**Summary of density of states near the Fermi level and substitution energy across point defects in crystals that contain tin**

Calculated density of states near the Fermi level and substitution energy for 7 point defects in crystals that contain tin are tabulated here. Method: r2SCAN+rVV10, program: VASP.

\begin{tabular}{lrrrr}
\hline
crystal & crystal structure & defect & DOS within 0.4 eV of the Fermi level (states/eV per atom) & substitution energy (eV) \\
\hline
Sn3Te4 & R-3m & As-doped, cell of 28 atoms & 0.458 & 0.74 \\
NbW2SnS8 & P-6m2 & Se-doped, cell of 36 atoms & 0.217 & 0.48 \\
GeSn6C5 & P3m1 & As-doped, cell of 36 atoms & 0.209 & 0.11 \\
Ge2SnSb2Te6 & R3m & Ga-doped, cell of 33 atoms & 0.178 & -0.40 \\
PtSnSe4 & P-3m1 & W-doped, cell of 24 atoms & 0.284 & 0.75 \\
SnO & P4/nmm & Hf-doped, cell of 32 atoms & 0.115 & -2.23 \\
GeSn & P3m1 & Pb-doped, cell of 24 atoms & 0.129 & 0.54 \\
\hline
\end{tabular}

The substitution energy is highest for W-doped PtSnSe4 and lowest for Hf-doped SnO, at 0.75 eV and -2.23 eV. The substitution energy and the density of states near the Fermi level tend to rise together, with some exceptions.

The comparison between Pb-doped GeSn and As-doped GeSn6C5 breaks the pattern. The substitution energy is 0.54 eV for Pb-doped GeSn and 0.11 eV for As-doped GeSn6C5, but the density of states near the Fermi level of Pb-doped GeSn, 0.129 states/eV per atom, is lower than the 0.209 states/eV per atom found for As-doped GeSn6C5. As-doped Sn3Te4 and W-doped PtSnSe4 have nearly the same substitution energy (0.74 eV and 0.75 eV), but their density of states near the Fermi level differs clearly: 0.458 states/eV per atom against 0.284 states/eV per atom.